# Calculated values of distance to the site's neighbours and change in volume per atom across point defects in crystals that contain germanium

The table below lists the calculated distance to the site's neighbours and change in volume per atom of 18 point defects in crystals that contain germanium. All values were obtained with PET-MAD-S 1.6 in UPET 0.3.1.

| crystal | crystal structure | defect | mean distance to neighbours (Å) | change in volume (%) |
|---|---|---|---|---|
| SrGe2 | CdI2 type | La-doped, cell of 27 atoms | 3.131 | -0.381 |
| Ti4Si7Ge | C2 | 14.3% Al | 2.856 | 2.330 |
| Ge4Sn | I-4m2 | 6.25% Sb | 2.745 | 3.249 |
| NiPt5SiGe3 | Amm2 | Sn-doped, cell of 30 atoms | 2.671 | 1.448 |
| PdIrGe | P4/nmm | Bi-doped, cell of 24 atoms | 2.648 | 2.957 |
| Co4SiGe3 | R3 | Ga-doped, cell of 32 atoms | 2.624 | 0.796 |
| W2Si3Ge | Cmmm | Mo-doped, cell of 24 atoms | 2.608 | -0.070 |
| CaSiGe | R3m | As-doped, cell of 36 atoms | 2.566 | 0.028 |
| SrPd2Ge2 | I4/mmm | Ga-doped, cell of 25 atoms | 2.563 | 0.058 |
| Si9Ge5 | C2 | 5.56% Mg | 2.546 | 1.891 |
| SiGe11 | Cm | As-doped, cell of 24 atoms | 2.512 | 0.787 |
| Si3Ge5 | P3m1 | 20% Al | 2.489 | 0.931 |
| SiGe6 | R-3m | Al-doped, cell of 42 atoms | 2.448 | 0.172 |
| Si3GeC2 | C222 | Sn-doped, cell of 24 atoms | 2.401 | 2.223 |
| Si5Ge | Cmc2_1 | 25% P | 2.349 | -1.198 |
| Ge3N4 | I-43d | 16.7% In | 2.045 | 7.534 |
| Si2Ge2C | R3m | 8.33% Ga | 1.980 | 0.160 |
| GeO2 | rutile | 12.5% Sb | 1.971 | 3.404 |

The values of the distance to the site's neighbours span from 1.971 Å, found for GeO2 with 12.5% Sb, to 3.131 Å, found for La-doped SrGe2. The data give no clear sign that the distance to the site's neighbours depends on the change in volume per atom in this set.